Computed band gaps across crystals of space group P-4m2 that contain oxygen

The table lists the band gaps of 7 crystals of space group P-4m2 that contain oxygen, calculated with RPBE in Quantum ESPRESSO 7.5. The crystal structures were relaxed beforehand with PBEsol. The mean atomic mass comes from the chemical formula, not from the calculations.

```
crystal  mean atomic mass (u)  band gap (eV)
ZnHgO2                     74            0.0
Zr3NbO8                    41            0.0
HfSn3O8                    55            1.5
MgZnO2                     30            2.2
TaAlO4                     45            3.2
Zr3HfO8                    48            4.2
ZrHfO4                     56            4.4
```

HfSn3O8 and ZrHfO4 have nearly the same mean atomic mass, 55 u and 56 u, but clearly different band gaps: 1.5 eV and 4.4 eV. The mean atomic mass and the band gap vary here without an evident connection. The 3 crystals that contain hafnium have a mean band gap of 3.4 eV, the others one of 1.4 eV.